We computed density of states near the Fermi level and mean nearest-neighbour distance with PBE+D3(BJ) in VASP for 9 crystals of space group Imm2, and the table gives the results.

| crystal | DOS within 0.2 eV of the Fermi level (states/eV per atom) | mean nearest-neighbour distance (Å) |
|---|---|---|
| VSBrCl | 0.60 | 2.35 |
| AlB3Sb4 | 0.28 | 2.23 |
| InAgBi | 0.44 | 3.11 |
| B3SbN4 | 0.22 | 1.48 |
| B4AsN3 | 0.06 | 1.53 |
| B4SbN3 | 0.29 | 1.49 |
| TiAlPd4I2 | 0.73 | 2.65 |
| VTeBrCl | 0.54 | 2.49 |
| VBrClO | 0.35 | 2.13 |

For the mean nearest-neighbour distance, the extremes are InAgBi (3.11 Å) and B3SbN4 (1.48 Å). If you compare crystals two at a time, the one with the larger mean nearest-neighbour distance mostly also has the higher density of states near the Fermi level. The tendency does not hold for InAgBi and VSBrCl. The mean nearest-neighbour distance is 3.11 Å for InAgBi and 2.35 Å for VSBrCl, while the density of states near the Fermi level is 0.44 states/eV per atom and 0.60 states/eV per atom respectively, so the density of states near the Fermi level of InAgBi is lower.